The mean nearest-neighbour distance and energy above the bulk listed here for 9 sheets that contain tellurium are calculated values (r2SCAN+D3(BJ), GPAW).

| crystal | form | mean nearest-neighbour distance (Å) | energy above the bulk (J/m²) |
|---|---|---|---|
| WTeS | single layer | 2.52 | 0.53 |
| NbRhTe2Se2 | single layer | 2.57 | 0.42 |
| BiTeCl | 2 layers | 2.97 | 0.30 |
| CdPbTe2 | 2 layers | 2.87 | 0.27 |
| Ga2TeSe | 2 layers | 2.50 | 0.26 |
| In2TeSe | 2 layers | 2.74 | 0.26 |
| BiTeI | 2 layers | 3.12 | 0.26 |
| Ga5InTe6 | single layer | 2.57 | 0.24 |
| InTe | single layer | 2.81 | 0.23 |

The mean nearest-neighbour distance is largest for BiTeI (3.12 Å) and smallest for Ga2TeSe (2.50 Å). No consistent trend links energy above the bulk and mean nearest-neighbour distance in these data.